The table lists the volume per atom and density of 7 crystals that contain bismuth, calculated at the PBE level with GPAW. Unlike the other columns, the mean atomic mass is determined by the formula alone and not by the calculations.

<table>
<tr><th>crystal</th><th>structure</th><th>volume per atom (Å³)</th><th>density (g/cm³)</th><th>mean atomic mass (u)</th></tr>
<tr><td>LiTl2Bi3Se6</td><td>C2/m</td><td>28.9</td><td>7.27</td><td>126.4</td></tr>
<tr><td>Sr2AgAuBi2</td><td>P-6m2</td><td>30.9</td><td>8.05</td><td>149.7</td></tr>
<tr><td>Hf3W3Bi2</td><td>R32</td><td>19.8</td><td>15.78</td><td>188.1</td></tr>
<tr><td>YBiO3</td><td>P3m1</td><td>14.8</td><td>7.76</td><td>69.2</td></tr>
<tr><td>BaBiO3</td><td>C2/m</td><td>17.1</td><td>7.67</td><td>78.9</td></tr>
<tr><td>NbAg2BiO6</td><td>R-3</td><td>13.2</td><td>7.74</td><td>61.4</td></tr>
<tr><td>Mg3Bi2</td><td>C2/m</td><td>28.5</td><td>5.72</td><td>98.2</td></tr>
</table>

Among the crystals considered, Sr2AgAuBi2 has the largest volume per atom (30.9 Å³), while NbAg2BiO6 has the smallest (13.2 Å³). In general, the mean atomic mass is higher where the volume per atom is larger, although the relation is not strict. This tendency is not without exceptions. Although LiTl2Bi3Se6 has the larger volume per atom (28.9 Å³ against 19.8 Å³ for Hf3W3Bi2), its mean atomic mass of 126.4 u is lower than that of Hf3W3Bi2, 188.1 u.